### Crystals of space group I-4m2 and their density of states near the Fermi level, mean nearest-neighbour distance and formation energy

This table holds calculated values for 8 crystals of space group I-4m2. It gives their density of states near the Fermi level, mean nearest-neighbour distance and formation energy. revTPSS in VASP 6.6.1 was used.

| crystal | DOS within 0.2 eV of the Fermi level (states/eV per atom) | mean nearest-neighbour distance (Å) | formation energy (eV/atom) |
|---|---|---|---|
| AlIn2PN2 | 0.1 | 2.138 | −0.26 |
| Ge4C | 0.1 | 2.256 | 0.40 |
| Ge5Sn | 0.0 | 2.515 | 0.03 |
| Ge5Pb | 0.1 | 2.536 | 0.16 |
| SrZnCuGe2 | 0.2 | 2.637 | −0.41 |
| SrCuPdGe2 | 0.5 | 2.639 | −0.55 |
| SrCuAgGe2 | 0.3 | 2.667 | −0.36 |
| SrCuAuGe2 | 0.3 | 2.672 | −0.45 |

Crystals with a higher formation energy mostly have a lower density of states near the Fermi level. Compare Ge4C and Ge5Sn. Ge4C has a higher formation energy, 0.40 eV/atom against 0.03 eV/atom. Yet its density of states near the Fermi level is higher, 0.1 states/eV per atom against 0.0 states/eV per atom. The largest value of the formation energy is 0.40 eV/atom, for Ge4C. The smallest is −0.55 eV/atom, for SrCuPdGe2.